# Table of work function and density of states near the Fermi level for films that contain palladium

Calculations with r2SCAN in the unnamed plane-wave code give the work function and density of states near the Fermi level for each of the 10 films that contain palladium in the table. These calculations use structures that had already been relaxed with PBE.

| crystal | crystal structure | film | work function (eV) | DOS within 0.2 eV of the Fermi level (states/eV per atom) |
|---|---|---|---|---|
| BaPd2BiSb(010) | Pmm2 | 17.1 Å | 3.8 | 0.526 |
| Mg2Ag15Pd3(100) | – | 10 Å, Mg at the surface | 3.9 | 0.350 |
| Ag3Pd(100) | – | 10 Å, Pd at the surface | 4.4 | 0.272 |
| MnCo2Pd(110) | P4mm | 7.8 Å | 4.5 | 0.603 |
| Pd2SiGe(001) | P2_1 | 21.4 Å | 4.6 | 0.341 |
| Zn2NiPd(110) | Pmmm | 8.6 Å | 4.7 | 0.373 |
| NiPdSi(10-10) | P-62m | 21.2 Å | 4.7 | 0.267 |
| PdTe2(10-10) | CdI2 type | 14.2 Å | 4.9 | 0.331 |
| PdSe2(111) | Pa-3 | 3.7 Å | 5.3 | 0.528 |
| PdPtF6(11-20) | R-3 | 5.3 Å | 8.1 | 1.116 |

Comparing the work function with the density of states near the Fermi level, no clear pattern appears in these data. The highest density of states near the Fermi level belongs to PdPtF6(11-20), at 1.116 states/eV per atom. The lowest density of states near the Fermi level belongs to NiPdSi(10-10), at 0.267 states/eV per atom.